Niobium-doped crystals that contain oxygen: gap between filled and empty levels and maximum atomic spin moment

The table below lists the gap between filled and empty levels and maximum atomic spin moment of 7 niobium-doped crystals that contain oxygen, all calculated with HSE06@PBE in GPAW 26.7.0. All crystal structures come from an earlier relaxation with PBE.

```
crystal    crystal structure                      defect  gap between filled and empty levels (eV)  max. spin moment of an atom (μB)
Zr3HfO8                P-42m  Nb-doped, cell of 24 atoms                                     1.760                             0.717
ZrHfGe2O8                I-4  Nb-doped, cell of 24 atoms                                     1.318                             0.650
HfGeO4                I4_1/a  Nb-doped, cell of 24 atoms                                     2.304                             0.733
Sr2Hf7O16                R-3  Nb-doped, cell of 25 atoms                                     1.601                             0.650
Hf2SiGeO8                I-4  Nb-doped, cell of 24 atoms                                     2.675                             0.747
Zr2HfSiO8               Cmmm  Nb-doped, cell of 48 atoms                                     2.044                             0.660
ZrO2                  P2_1/c  Nb-doped, cell of 24 atoms                                     1.211                             0.628
```

When we compare the gap between filled and empty levels with the maximum atomic spin moment, we see that a larger gap between filled and empty levels usually comes with a larger maximum atomic spin moment. This does not hold for Nb-doped Zr2HfSiO8 and Nb-doped Zr3HfO8, though: the gap between filled and empty levels of Nb-doped Zr2HfSiO8 is larger (2.044 eV compared with 1.760 eV), yet its maximum atomic spin moment is smaller than that of Nb-doped Zr3HfO8 (0.660 μB compared with 0.717 μB).